**The volume per atom and band gap of crystals that contain iodine from calculation**

The following table gives 10 crystals that contain iodine together with their volume per atom and band gap, as obtained from PBE+D3 calculations run in SIESTA 5.4.2. Do not mistake the mean atomic mass for a computed property, because it comes straight from the formula of each crystal.

```
crystal          volume per atom (Å³)  mean atomic mass (u)  band gap (eV)
BaIF (P4/nmm)                    28.5                    94            4.2
RbI (rock salt)                  50.8                   106            3.9
KLiICl (R3m)                     29.6                    52            3.7
RbNaHI (P4mm)                    33.8                    59            3.5
CdI2 (P6_3mc)                    36.2                   122            2.2
AsI3 (R-3)                       36.5                   114            1.9
SbSeI (Pnma)                     32.6                   109            1.3
Rb5PI2 (P4/mmm)                  53.8                    89            0.6
Cd2PI (R3m)                      31.5                    96            0.2
In2IBrO2 (P4mm)                  21.5                    78            0.0
```

BaIF stands out with the largest band gap in the table (4.2 eV), while the smallest band gap belongs to In2IBrO2 (0.0 eV). We looked for a connection between volume per atom and band gap in these data but found none that is clear.

It should be kept in mind that these calculations cannot show whether each crystal can be made. Some exist only on paper.